Each of the 9 point defects in crystals that contain carbon in the table has been treated with PBE in Quantum ESPRESSO, and the change in volume per atom, density of states near the Fermi level and distance to the site's neighbours given there are the results of these calculations.

```
crystal  crystal structure                                              defect  change in volume (%)  DOS within 0.4 eV of the Fermi level (states/eV per atom)  mean distance to neighbours (Å)
TaW2CN2                 Cm                                             8.33% P                  2.54                                                       0.28                            2.335
Hf3CN2               P-3m1  16.7% Zr, +0.8% biaxial strain in the (0001) plane                  0.25                                                       0.27                            2.307
Ta3AlC2           P6_3/mmc                                            12.5% Zn                  0.02                                                       0.22                            2.982
Ti3CN2               P-3m1                                            16.7% Mo                  0.72                                                       0.39                            2.183
Zr4C3N                R-3m                           F-doped, cell of 32 atoms                  1.02                                                       0.24                            2.476
ZrNb2C3              P-3m1                                             8.33% O                  0.04                                                       0.29                            2.377
Zr4CN3                R-3m                          Sc-doped, cell of 32 atoms                 -0.27                                                       0.27                            2.325
Zr2CN                 R-3m                                               25% B                  1.45                                                       0.26                            2.349
Si5C                  P3m1                          As-doped, cell of 24 atoms                  0.14                                                       0.15                            2.380
```

Crystals with a larger distance to the site's neighbours tend to have a lower density of states near the Fermi level. The tendency is not without exceptions. Thus ZrNb2C3 with 8.33% O has a larger distance to the site's neighbours than Hf3CN2 with 16.7% Zr (2.377 Å against 2.307 Å), yet its density of states near the Fermi level is higher: 0.29 states/eV per atom compared with 0.27 states/eV per atom. Within this set, Ta3AlC2 with 12.5% Zn shows the largest distance to the site's neighbours and Ti3CN2 with 16.7% Mo the smallest. Taken together, the 6 crystals that contain nitrogen reach a mean distance to the site's neighbours of 2.329 Å. For the remaining crystals the mean is 2.580 Å. The crystals ZrNb2C3 with 8.33% O and As-doped Si5C have nearly the same distance to the site's neighbours (2.377 Å and 2.380 Å), yet they differ clearly in density of states near the Fermi level, with 0.29 states/eV per atom and 0.15 states/eV per atom.